**Calculated work function and density of states near the Fermi level of films that contain tungsten**

Calculations with PBEsol in Quantum ESPRESSO give the work function and density of states near the Fermi level for the 11 films that contain tungsten in the table below.

| crystal | crystal structure | film | work function (eV) | DOS within 0.2 eV of the Fermi level (states/eV per atom) |
|---|---|---|---|---|
| TaWO4(110) | I4_1md | 9.8 Å | 4.915 | 0.29 |
| Ru2W2SeO7(010) | – | 14 Å, Se at the surface | 4.723 | 0.46 |
| Co3W2Si10(110) | – | 10 Å, W at the surface | 4.917 | 0.49 |
| Ta2WCN2(010) | Amm2 | 5.8 Å | 4.494 | 0.51 |
| Ti3WC4(11-20) | R-3m | 4.6 Å | 4.176 | 0.53 |
| TaW2C3(11-20) | P-6m2 | 7.3 Å | 4.548 | 0.56 |
| NbWMoSi6(100) | Fmm2 | 9.1 Å | 4.200 | 0.58 |
| W4Mo(100) | – | 13 Å, W at the surface | 4.440 | 0.72 |
| HfCoW(110) | Fmmm | 8.5 Å | 4.329 | 1.03 |
| V2W3(110) | C2/m | 4.1 Å | 4.487 | 1.14 |
| TiW(100) | Cmmm | 6.3 Å | 3.874 | 1.70 |

Crystals with a larger work function mostly have a lower density of states near the Fermi level. V2W3(110) and Ti3WC4(11-20) go against this. Although V2W3(110) has the larger work function of the two (4.487 eV and 4.176 eV), its density of states near the Fermi level of 1.14 states/eV per atom is higher than the 0.53 states/eV per atom of Ti3WC4(11-20).